### Computed minimum optical phonon frequency, volume per atom, Debye temperature and density of crystals that contain phosphorus

Each row is one of 11 crystals that contain phosphorus. The columns hold minimum optical phonon frequency, volume per atom, Debye temperature and density. The values come from PBEsol calculations run in the unnamed plane-wave code.

```json
[
  {"crystal": "AlGa3PN3", "structure": "Cm", "min. optical phonon at Γ (cm⁻¹)": 89.92, "volume per atom (Å³)": 13.090, "elastic Debye temperature (K)": 570, "density (g/cm³)": 4.902},
  {"crystal": "CuSi2P3", "structure": "Imm2", "min. optical phonon at Γ (cm⁻¹)": 88.19, "volume per atom (Å³)": 17.678, "elastic Debye temperature (K)": 523, "density (g/cm³)": 3.329},
  {"crystal": "AlInP2", "structure": "R3m", "min. optical phonon at Γ (cm⁻¹)": 74.88, "volume per atom (Å³)": 22.805, "elastic Debye temperature (K)": 374, "density (g/cm³)": 3.709},
  {"crystal": "Ga7AsP6", "structure": "Cm", "min. optical phonon at Γ (cm⁻¹)": 70.40, "volume per atom (Å³)": 20.449, "elastic Debye temperature (K)": 416, "density (g/cm³)": 4.343},
  {"crystal": "GaP", "structure": "R-3m", "min. optical phonon at Γ (cm⁻¹)": 69.24, "volume per atom (Å³)": 20.185, "elastic Debye temperature (K)": 431, "density (g/cm³)": 4.142},
  {"crystal": "InB2SbP2", "structure": "P3m1", "min. optical phonon at Γ (cm⁻¹)": 58.72, "volume per atom (Å³)": 17.889, "elastic Debye temperature (K)": 389, "density (g/cm³)": 4.953},
  {"crystal": "AlGa3In2P6", "structure": "P3m1", "min. optical phonon at Γ (cm⁻¹)": 40.14, "volume per atom (Å³)": 21.883, "elastic Debye temperature (K)": 381, "density (g/cm³)": 4.120},
  {"crystal": "In3SbAsP", "structure": "Imm2", "min. optical phonon at Γ (cm⁻¹)": 40.03, "volume per atom (Å³)": 29.235, "elastic Debye temperature (K)": 232, "density (g/cm³)": 5.416},
  {"crystal": "In2AsP", "structure": "Pm", "min. optical phonon at Γ (cm⁻¹)": 39.97, "volume per atom (Å³)": 26.752, "elastic Debye temperature (K)": 261, "density (g/cm³)": 5.207},
  {"crystal": "Ni3Sn2P2", "structure": "R-3m", "min. optical phonon at Γ (cm⁻¹)": 34.11, "volume per atom (Å³)": 15.139, "elastic Debye temperature (K)": 321, "density (g/cm³)": 7.450},
  {"crystal": "In5Bi2P3", "structure": "I-4m2", "min. optical phonon at Γ (cm⁻¹)": 21.13, "volume per atom (Å³)": 29.903, "elastic Debye temperature (K)": 200, "density (g/cm³)": 6.025}
]
```

Where the Debye temperature is higher, the minimum optical phonon frequency is usually higher too. Compare GaP with AlInP2. The Debye temperature of GaP, 431 K, is higher than the 374 K of AlInP2. The minimum optical phonon frequency of GaP, 69.24 cm⁻¹, is lower than the 74.88 cm⁻¹ of AlInP2. This goes against the tendency. The 6 crystals that contain indium have a mean Debye temperature of 306 K. The others have a mean of 452 K. AlInP2 and AlGa3In2P6 are close in Debye temperature (374 K and 381 K). They are far apart in minimum optical phonon frequency (74.88 cm⁻¹ and 40.14 cm⁻¹). The Debye temperature ranges from 200 K for In5Bi2P3 to 570 K for AlGa3PN3.